Below, 12 indium vacancies in crystals that contain nitrogen are compared by their maximum shift of a host atom, defect formation energy and outward shift of the neighbours, each calculated with PET-OMat-S as implemented in UPET 0.3.1.

```
crystal     crystal structure                                                                                defect  max. shift of a host atom (Å)  defect formation energy (eV)  mean outward shift of neighbours (Å)
Sc3AlIn2N6               P3m1                                            In vacancy (site 2 of 2), cell of 35 atoms                           0.24                          6.12                                 0.203
AlIn3N4                    Pm                                            In vacancy (site 2 of 3), cell of 31 atoms                           0.26                          5.96                                 0.134
AlIn5N6                  P3m1                                            In vacancy (site 2 of 5), cell of 35 atoms                           0.21                          5.91                                 0.182
YAlIn2N4                 P3m1  In vacancy (site 2 of 2), +1.5% biaxial strain in the (0001) plane, cell of 31 atoms                           0.35                          5.81                                 0.279
AlGa3In4N8                 Cm                                            In vacancy (site 1 of 4), cell of 31 atoms                           0.21                          5.80                                 0.132
AlGaIn4N6                  Cm                                            In vacancy (site 1 of 4), cell of 35 atoms                           0.30                          5.72                                 0.201
InAlN2                 Pmn2_1                                                          In vacancy, cell of 31 atoms                           0.24                          5.58                                 0.151
Ga2InN3                 I-4m2                                                          In vacancy, cell of 29 atoms                           0.12                          5.55                                 0.108
AlGa3In2N6               P3m1                                            In vacancy (site 1 of 2), cell of 35 atoms                           0.20                          5.46                                 0.061
Al2GaInN4                 I-4                                                          In vacancy, cell of 31 atoms                           0.21                          5.26                                 0.208
Al5InN6                  P3m1                                                          In vacancy, cell of 47 atoms                           0.16                          4.39                                 0.093
Sc3In2N5                 R-3m                                                          In vacancy, cell of 29 atoms                           0.11                          4.38                                 0.112
```

Looking down the table, the crystals with a larger outward shift of the neighbours mostly show a larger maximum shift of a host atom as well. Still, there are departures from the trend, such as the In vacancy in Al2GaInN4 and the In vacancy in AlIn3N4. Here the In vacancy in Al2GaInN4 has the larger outward shift of the neighbours, at 0.208 Å against 0.134 Å, while its maximum shift of a host atom is smaller, at 0.21 Å against 0.26 Å. Likewise, the outward shift of the neighbours of the In vacancy in Sc3In2N5 (0.112 Å) is larger than that of the In vacancy in AlGa3In2N6 (0.061 Å), even though the maximum shift of a host atom of the In vacancy in Sc3In2N5 is smaller: 0.11 Å against 0.20 Å. At one end of the range sits the In vacancy in YAlIn2N4, with an outward shift of the neighbours of 0.279 Å. At the other end is the In vacancy in AlGa3In2N6, with 0.061 Å.

The energies below are for neutral defects, where atoms are exchanged with the pure elements.